**Crystals of three elements compared by maximum atomic spin moments**

For 8 crystals of three elements, the following table gives the maximum atomic spin moments as calculated with WC in GPAW. Before these calculations, all structures were relaxed with PBE. The mean atomic mass is not a result of the calculations. It follows directly from the formula.

```
crystal	structure	max. spin moment of an atom (μB)	mean atomic mass (u)
LiMnF3	R-3	4.462	23.8
MnCuSb	I-4m2	3.875	80.1
V4AlTe8	F-43m	1.620	96.3
Hf3VO8	Cm	0.964	59.5
Ti3VO8	Cm	0.874	26.9
NaNiO2	C2/m	0.728	28.4
LaCo2P2	I4/mmm	0.423	63.7
TiNbO4	P2_1/c	0.216	34.1
```

For these crystals, the maximum atomic spin moment and the mean atomic mass appear to vary independently of each other.